# Films that contain cadmium: minimum direct gap, ionisation energy and electron affinity

Tabulated are calculated minimum direct gap, ionisation energy and electron affinity (rSCAN, VASP) for 6 films that contain cadmium. The underlying crystal structures were obtained by relaxation with r2SCAN.

| crystal | crystal structure | film | minimum direct gap (eV) | ionisation energy (eV) | electron affinity (eV) |
|---|---|---|---|---|---|
| BaCdAsF(100) | P4/nmm | 4.4 Å | 1.0 | 3.8 | 2.7 |
| HgCdTe2(11-20) | P3m1 | 11.5 Å | 1.2 | 5.4 | 4.2 |
| CdPbSe2(10-10) | P6_3mc | 7.3 Å | 1.8 | 5.6 | 3.8 |
| CdO(110) | zinc blende | 5.4 Å | 1.0 | 5.7 | 4.7 |
| BeCd4Te3Se2(010) | Cm | 8.7 Å | 2.0 | 5.8 | 3.9 |
| CdCl2(001) | Pnnm | 3.9 Å | 4.0 | 8.3 | 4.3 |

Where the minimum direct gap is larger, the ionisation energy is usually higher too. One departure: HgCdTe2(11-20) exceeds CdO(110) in minimum direct gap (1.2 eV against 1.0 eV), while its ionisation energy of 5.4 eV is lower than the 5.7 eV of CdO(110).